### Distance to the site's neighbours and maximum gap near the Fermi level of zinc-doped crystals

Below are 12 zinc-doped crystals with their distance to the site's neighbours and maximum gap near the Fermi level. All values were calculated with PBEsol using VASP.

```
crystal     crystal structure                      defect  mean distance to neighbours (Å)  max. gap near the Fermi level (eV)
Al5GaN6                  P3m1  Zn-doped, cell of 48 atoms                           1.9868                               3.186
GaAlN2                 Pmn2_1  Zn-doped, cell of 32 atoms                           2.0049                               2.762
AlInCu2O4               P-3m1  Zn-doped, cell of 32 atoms                           2.1373                               0.651
Cd2SnO4                  Pbam  Zn-doped, cell of 28 atoms                           2.2217                               0.449
BAs               zinc blende  Zn-doped, cell of 32 atoms                           2.2868                               0.888
Au3AsS3                   R3c  Zn-doped, cell of 28 atoms                           2.3148                               0.931
Cd2HgS3                  P3m1  Zn-doped, cell of 36 atoms                           2.3504                               0.473
Al2In3AsP4                 Cm  Zn-doped, cell of 30 atoms                           2.3850                               1.137
AlGaInAs3                Pmm2  Zn-doped, cell of 24 atoms                           2.4375                               0.487
AlInAsP                  P3m1  Zn-doped, cell of 36 atoms                           2.4418                               0.818
Li3SbS3                   R-3  Zn-doped, cell of 28 atoms                           2.5214                               1.889
AlSb                 wurtzite  Zn-doped, cell of 36 atoms                           2.6161                               0.902
```

The distance to the site's neighbours of Zn-doped AlSb is the largest in the table, at 2.6161 Å, and that of Zn-doped Al5GaN6 the smallest, at 1.9868 Å. In this table the distance to the site's neighbours and the maximum gap near the Fermi level show no clear relation.